We report the formation energy, effective electron mass and minimum direct gap of 8 crystals of space group R3. Each value was calculated with PBE, as implemented in CP2K 2026.2.

```
crystal,formation energy (eV/atom),electron mass (mₑ),minimum direct gap (eV)
ScAl3O6,-3.09,2.58,5.15
YAl3O6,-3.07,0.41,4.90
Na3NbH6O7,-1.61,0.62,4.80
Na2Nb2Se3O3,-1.40,0.96,0.75
Na3AsH6O7,-1.32,0.50,4.06
Mg2ZrSnS6,-1.07,0.36,0.99
Hf3Ge3N8,-0.69,0.31,1.24
AlB6Sb7,0.39,0.34,1.71
```

The formation energy spans from -3.09 eV/atom for ScAl3O6 to 0.39 eV/atom for AlB6Sb7. Where the effective electron mass is larger, the formation energy is usually lower. The trend does not hold for Na2Nb2Se3O3 and YAl3O6. Although the effective electron mass of Na2Nb2Se3O3 is larger (0.96 mₑ compared with 0.41 mₑ), its formation energy is higher, at -1.40 eV/atom against -3.07 eV/atom. Crystals that contain oxygen, 5 in number, have a mean formation energy of -2.10 eV/atom, whereas the others have one of -0.46 eV/atom.